Volume per atom and transverse speed of sound across a set of crystals that contain tungsten

This section looks at 11 crystals that contain tungsten. For each of them, the volume per atom and transverse speed of sound were calculated with PET-OMAD-S, using UPET 0.3.1.

| crystal | volume per atom (Å³) | transverse speed of sound (km/s) |
|---|---|---|
| Ti2NbW3N6 (P3m1) | 9.915 | 4.13 |
| ZrW3N4 (Pm-3m) | 10.381 | 2.86 |
| TaWCN (Cm) | 10.516 | 3.87 |
| TiWSi2C4 (P3m1) | 11.607 | 3.55 |
| VWC (I-4m2) | 11.634 | 2.81 |
| WMoO5 (Amm2) | 13.107 | 3.42 |
| Nb4W2C3 (C2/m) | 13.269 | 2.53 |
| TiNbAl12W2 (Pmmm) | 15.178 | 3.81 |
| WMo6 (C2/m) | 15.391 | 2.87 |
| TiTaAlW (F-43m) | 15.993 | 1.93 |
| Ta2WMo2 (C2/m) | 16.221 | 2.25 |

Looking at the transverse speed of sound, the two ends of the range are Ti2NbW3N6 with 4.13 km/s and TiTaAlW with 1.93 km/s. The transverse speed of sound and the volume per atom tend to move in opposite directions, so a higher transverse speed of sound usually comes with a smaller volume per atom. TiNbAl12W2 and ZrW3N4 go against this tendency. TiNbAl12W2 has the higher transverse speed of sound of the two (3.81 km/s against 2.86 km/s), but its volume per atom (15.178 Å³) is larger than that of ZrW3N4 (10.381 Å³).